The table lists the longitudinal speed of sound and minimum optical phonon frequency of 12 crystals of space group R3, calculated with MACE-MPA-0 in MACE 0.3.16.

```
crystal     longitudinal speed of sound (km/s)  min. optical phonon at Γ (cm⁻¹)
MnSnS3                                     4.3                            48.49
LiAuIr2O6                                  4.7                            66.22
ZnPbBi2O6                                  3.5                            76.96
ScCuSn2O6                                  5.9                            84.76
ZnSiBi2O6                                  3.9                            87.03
ScRu2BiO6                                  5.5                           109.34
MgHfZnSiO6                                 6.2                           130.13
Y2ScGaO6                                   6.9                           134.11
Co4SiGe3                                   6.0                           139.33
Y2ScInO6                                   6.6                           141.86
AlGa2InO6                                  7.0                           142.82
Mg2ZrSiO6                                  7.8                           193.30
```

Where the minimum optical phonon frequency is higher, the longitudinal speed of sound is usually higher too, although the relation is not strict. Compare ZnPbBi2O6 and MnSnS3: the minimum optical phonon frequency is higher for ZnPbBi2O6 (76.96 cm⁻¹ as opposed to 48.49 cm⁻¹), yet the longitudinal speed of sound of ZnPbBi2O6 is lower, at 3.5 km/s against 4.3 km/s. Crystals that contain silicon, of which there are 4, have a mean minimum optical phonon frequency of 137.45 cm⁻¹. The rest average 100.57 cm⁻¹.